Listed here are 18 films that contain scandium together with their surface energy and work function, each obtained from a PBEsol calculation in GPAW 26.7.0.

```json
[
  {"crystal": "Sc4InN5(100)", "crystal structure": "C2/m", "film": "4.6 Å", "surface energy (J/m²)": 3.4, "work function (eV)": 3.67},
  {"crystal": "LuSc2N3(10-10)", "crystal structure": "P-3m1", "film": "8.4 Å", "surface energy (J/m²)": 3.4, "work function (eV)": 3.68},
  {"crystal": "ScNbC2(11-20)", "crystal structure": "R-3m", "film": "9.5 Å", "surface energy (J/m²)": 3.2, "work function (eV)": 3.52},
  {"crystal": "Sc3In2N5(100)", "crystal structure": "C2/m", "film": "4.7 Å", "surface energy (J/m²)": 3.0, "work function (eV)": 3.96},
  {"crystal": "ScTaB2(110)", "crystal structure": "Pmn2_1", "film": "8.4 Å", "surface energy (J/m²)": 2.9, "work function (eV)": 3.83},
  {"crystal": "ScHf5(10-10)", "crystal structure": "P-62m", "film": "14.3 Å", "surface energy (J/m²)": 2.2, "work function (eV)": 3.29},
  {"crystal": "Sc2InNi2(100)", "crystal structure": "P4/mbm", "film": "3.5 Å", "surface energy (J/m²)": 1.6, "work function (eV)": 3.21},
  {"crystal": "MgSc2Ga2(100)", "crystal structure": "P4/mbm", "film": "3.6 Å", "surface energy (J/m²)": 1.5, "work function (eV)": 3.49},
  {"crystal": "ScZrGa2(110)", "crystal structure": "Pmmm", "film": "4.8 Å", "surface energy (J/m²)": 1.5, "work function (eV)": 3.94},
  {"crystal": "ScNbGa2(110)", "crystal structure": "P4/mmm", "film": "6.1 Å", "surface energy (J/m²)": 1.4, "work function (eV)": 3.91},
  {"crystal": "ScHfSi(11-20)", "crystal structure": "P6_3/mmc", "film": "4.7 Å", "surface energy (J/m²)": 1.4, "work function (eV)": 3.29},
  {"crystal": "ScAl3(111)", "crystal structure": "Cu3Au type", "film": "11.8 Å", "surface energy (J/m²)": 1.4, "work function (eV)": 4.34},
  {"crystal": "ScCoSn(110)", "crystal structure": "Fmmm", "film": "6.8 Å", "surface energy (J/m²)": 1.3, "work function (eV)": 3.62},
  {"crystal": "ScNi2Sb(110)", "crystal structure": "Heusler", "film": "6.5 Å", "surface energy (J/m²)": 1.3, "work function (eV)": 4.00},
  {"crystal": "Li2ScAg2(110)", "crystal structure": "C2/m", "film": "3.5 Å", "surface energy (J/m²)": 1.0, "work function (eV)": 2.82},
  {"crystal": "Sc2ZnPb(110)", "crystal structure": "P4/mmm", "film": "7.4 Å", "surface energy (J/m²)": 1.0, "work function (eV)": 4.02},
  {"crystal": "SrScSi4(100)", "crystal structure": "I-4m2", "film": "8.4 Å", "surface energy (J/m²)": 0.8, "work function (eV)": 3.41},
  {"crystal": "ScIn3(111)", "crystal structure": "Cu3Au type", "film": "10.3 Å", "surface energy (J/m²)": 0.7, "work function (eV)": 4.16}
]
```

A similar work function does not mean a similar surface energy here: Sc3In2N5(100) and ScZrGa2(110) have work functions of 3.96 eV and 3.94 eV, but surface energies of 3.0 J/m² and 1.5 J/m². No clear connection between the work function and the surface energy can be seen among these crystals.